Crystals that contain strontium: density of states near the Fermi level, net spin moment per atom and degree of spin polarisation near the Fermi level

Take 7 crystals that contain strontium. Their density of states near the Fermi level, net spin moment per atom and degree of spin polarisation near the Fermi level were worked out with WC in SIESTA, and that is what the table shows. All crystal structures had been relaxed with PBE before these calculations were run. The mean atomic mass is just the formula worked out, not something the calculations produce.

\begin{tabular}{lrrrr}
\hline
crystal & mean atomic mass (u) & DOS within 0.2 eV of the Fermi level (states/eV per atom) & net moment per atom (μB) & degree of spin polarisation (\%) \\
\hline
BaSrCrBiSe6 (F-43m) & 95.98 & 0.83 & 0.26 & 41.5 \\
SrRu2PbO6 (I-42m) & 59.30 & 0.53 & 0.34 & 29.4 \\
Sr2ZrRuO6 (C2/m) & 46.35 & 0.27 & 0.20 & 95.8 \\
SrCaCrBiSe6 (F-43m) & 86.25 & 0.78 & 0.26 & 40.5 \\
SrCrPbBiSe6 (F-43m) & 102.96 & 0.77 & 0.27 & 38.5 \\
BaSrRu2O6 (P4/mmm) & 52.31 & 0.51 & 0.37 & 3.3 \\
SrHfFe2O6 (R32) & 47.38 & 0.55 & 0.67 & 38.8 \\
\hline
\end{tabular}

Looking across the table, a larger net spin moment per atom tends to come with a lower degree of spin polarisation near the Fermi level. Compare SrHfFe2O6 with SrRu2PbO6. The net spin moment per atom is larger for SrHfFe2O6 (0.67 μB against 0.34 μB), but the degree of spin polarisation near the Fermi level of SrHfFe2O6 is higher (38.8 % against 29.4 %). The 3 crystals that contain selenium have a mean net spin moment per atom of 0.26 μB, while the others average 0.40 μB.